### Crystals that contain iodine: calculated effective electron mass, Poisson's ratio and Young's modulus

I ran PBEsol calculations in VASP 6.6.1 for 9 crystals that contain iodine, and the table below gives the effective electron mass, Poisson's ratio and Young's modulus that came out of them.

| crystal | electron mass (mₑ) | Poisson's ratio | Young's modulus (GPa) |
|---|---|---|---|
| Zn6P3I2Br (P31m) | 0.185 | 0.2955 | 38 |
| MgZnPI (P3m1) | 0.186 | 0.3372 | 30 |
| Na4IBr3 (Pm-3m) | 0.296 | 0.2643 | 29 |
| Cu2HgI4 (P-42m) | 0.217 | 0.3078 | 27 |
| InTlI2 (P4/mmm) | 0.270 | 0.3212 | 25 |
| Na4HI3 (Pm-3m) | 0.420 | 0.2624 | 24 |
| Rb4IF3 (Pm-3m) | 0.467 | 0.2745 | 23 |
| KI (CsCl type) | 0.279 | 0.2879 | 19 |
| K4I3Cl (Pm-3m) | 0.349 | 0.2813 | 17 |

The effective electron mass ranges from 0.185 mₑ for Zn6P3I2Br up to 0.467 mₑ for Rb4IF3. The effective electron mass and the Poisson's ratio broadly run against each other here, so that a larger effective electron mass usually comes with a lower Poisson's ratio. Not every pair fits, though. InTlI2 has an effective electron mass of 0.270 mₑ and Zn6P3I2Br one of 0.185 mₑ, so InTlI2 is the one with the larger effective electron mass, and still its Poisson's ratio of 0.3212 is higher than the 0.2955 of Zn6P3I2Br.